# Densities of states near the Fermi level of crystals that contain strontium

Listed are 11 crystals that contain strontium together with their densities of states near the Fermi level. The values were calculated in CP2K with PBE. The calculations start from structures that had already been relaxed at the PBEsol level. No calculation enters the mean atomic mass, which is determined by the formula of each crystal.

| crystal | DOS within 0.2 eV of the Fermi level (states/eV per atom) | mean atomic mass (u) |
|---|---|---|
| BaSrIr2O6 (P4/mmm) | 0.77 | 71 |
| Sr2CuBiO6 (Fm-3m) | 0.28 | 54 |
| SrCaTa2O6 (I-42m) | 0.26 | 59 |
| SrCaHfTaO6 (I-4) | 0.25 | 58 |
| Sr2TiRuO6 (P4/mmm) | 0.36 | 42 |
| Sr2N (R-3m) | 0.31 | 63 |
| Sr2HfRuO6 (P4/mmm) | 0.44 | 55 |
| BaSrRu2O6 (Amm2) | 0.64 | 52 |
| SrCaRu2O6 (I-42m) | 1.05 | 43 |
| Sr2CuO3 (Immm) | 0.11 | 48 |
| Sr2ZrRuO6 (P4/mmm) | 0.46 | 46 |

For this set of crystals, knowing the density of states near the Fermi level gives little indication of the mean atomic mass.